Below are 10 crystals of space group Cmmm. We calculated their Debye temperature, density and mean nearest-neighbour distance with PBEsol, using GPAW 26.7.0.

| crystal | elastic Debye temperature (K) | density (g/cm³) | mean nearest-neighbour distance (Å) |
|---|---|---|---|
| Li6IBrCl4 | 322.38 | 2.867 | 2.5127 |
| Mg3ZnS2O2 | 580.66 | 3.542 | 2.2426 |
| MgCoF4 | 484.07 | 3.907 | 1.9983 |
| Al3In | 252.64 | 4.357 | 2.9486 |
| TiGeO4 | 752.41 | 5.121 | 1.9155 |
| CdCoF4 | 320.78 | 5.160 | 2.0546 |
| GeSnO4 | 606.91 | 6.557 | 1.9320 |
| YTaO4 | 475.25 | 7.046 | 2.0226 |
| LuTaO4 | 440.41 | 9.114 | 2.0160 |
| AgPd3 | 303.19 | 11.789 | 2.7451 |

Of all crystals in the table, TiGeO4 has the highest Debye temperature (752.41 K). Al3In has the lowest Debye temperature (252.64 K). Crystals with a larger mean nearest-neighbour distance tend to have a lower Debye temperature. Compare Mg3ZnS2O2 (mean nearest-neighbour distance 2.2426 Å, Debye temperature 580.66 K) with LuTaO4 (mean nearest-neighbour distance 2.0160 Å, Debye temperature 440.41 K). Mg3ZnS2O2 has the larger mean nearest-neighbour distance, yet the higher Debye temperature. The mean Debye temperature is 571.13 K for the 5 crystals that contain oxygen. It is 336.61 K for the remaining crystals.